## A table of minimum direct gap, volume per atom and density for crystals that contain magnesium

VASP calculations at the B1WC level supplied the minimum direct gap, volume per atom and density of the 7 crystals that contain magnesium collected here.

```
crystal	structure	minimum direct gap (eV)	volume per atom (Å³)	density (g/cm³)
Mg3ZnTeSe2S	Amm2	1.80	25.56	3.70
MgTiN2	R-3m	2.60	9.56	4.35
MgHfN2	R-3m	3.53	10.95	8.75
MgHgTe2	P3m1	1.08	33.58	5.93
MgAg2GeSe4	I-4	1.52	25.05	5.21
MgZrN2	R-3m	3.26	11.23	5.30
MgTiO3	R-3	5.22	10.04	3.98
```

Of all the crystals listed, MgTiO3 has the largest minimum direct gap (5.22 eV) and MgHgTe2 the smallest minimum direct gap (1.08 eV). In most rows, volume per atom and minimum direct gap pull in opposite directions: a larger volume per atom usually comes with a smaller minimum direct gap. One pair that goes against it is MgHfN2 and MgTiN2. Although MgHfN2 has the larger volume per atom, 10.95 Å³ compared with 9.56 Å³, its minimum direct gap of 3.53 eV is larger than the 2.60 eV of MgTiN2. Replacing one element, step by step, by the one below it in the same group raises the minimum direct gap throughout: MgTiN2 2.60 eV, MgZrN2 3.26 eV, MgHfN2 3.53 eV.